This table holds 15 sheets that contain sulfur. Each row gives the electron affinity and band gap, calculated with optB88-vdW in CP2K 2026.2.

```
crystal	form	electron affinity (eV)	band gap (eV)
W3Se4S2	single layer	3.712	1.632
Hf2SnS6	single layer	5.890	1.070
ZrS2	single layer	5.580	1.192
PbS	single layer	2.810	1.807
Pb8Se5S3	single layer	3.096	1.511
CdSnAs2S6	single layer	5.020	1.136
InS	parallel, S over In	5.299	1.119
WS2	2 layers	4.106	1.416
Zr2PtSnS8	2 layers	5.568	1.036
HfS2	3 layers	5.413	1.300
Sb2S3	2 layers	5.638	0.533
ZrHfSe2S2	single layer	5.299	0.760
Pb2SeS	single layer	3.062	1.554
ZrSnSe2S2	single layer	6.020	0.000
MoS2	single layer	4.518	1.611
```

PbS has the largest band gap in the table, at 1.807 eV. ZrSnSe2S2 has the smallest, at 0.000 eV. The table shows a trend. The electron affinity is usually smaller in crystals whose band gap is larger. An exception is ZrS2 against ZrHfSe2S2. Its band gap is larger (1.192 eV against 0.760 eV), yet its electron affinity is larger (5.580 eV against 5.299 eV). The mean band gap is 0.747 eV for the 4 crystals that contain zirconium and 1.335 eV for all others.